**Computed density of states near the Fermi level and work function for films with (100) faces that contain germanium**

Listed below are the density of states near the Fermi level and work function of 9 films with (100) faces that contain germanium, as calculated with LDA in VASP. The calculations were carried out on structures that had already been relaxed with PBEsol.

| crystal | crystal structure | film | DOS within 0.2 eV of the Fermi level (states/eV per atom) | work function (eV) |
|---|---|---|---|---|
| Ni4SiGe(100) | Pmn2_1 | 7.5 Å | 0.66 | 5.2 |
| Si4GeC(100) | Imm2 | 7.2 Å | 0.27 | 5.0 |
| NiPdGe2(100) | Pmn2_1 | 7.0 Å | 0.46 | 4.8 |
| NiRuGe2(100) | P2_1 | 14.1 Å | 0.43 | 4.7 |
| WSiGe(100) | Ibam | 12.0 Å | 0.67 | 4.6 |
| MgMnGe(100) | P4/nmm | 9.6 Å | 0.72 | 4.4 |
| Ti2Si3Ge(100) | C2 | 8.4 Å | 0.52 | 4.4 |
| Hf3Ge2(100) | P4/mbm | 10.7 Å | 0.92 | 4.1 |
| Y2NiCuGe(100) | – | 8 Å, Cu at the surface | 0.83 | 3.9 |

The density of states near the Fermi level is highest for Hf3Ge2(100) (0.92 states/eV per atom) and lowest for Si4GeC(100) (0.27 states/eV per atom). In most cases, the density of states near the Fermi level is lower where the work function is larger. Counter to the trend, Ni4SiGe(100) shows a density of states near the Fermi level of 0.66 states/eV per atom, which is higher than the 0.43 states/eV per atom found for NiRuGe2(100), even though Ni4SiGe(100) has the larger work function (5.2 eV against 4.7 eV).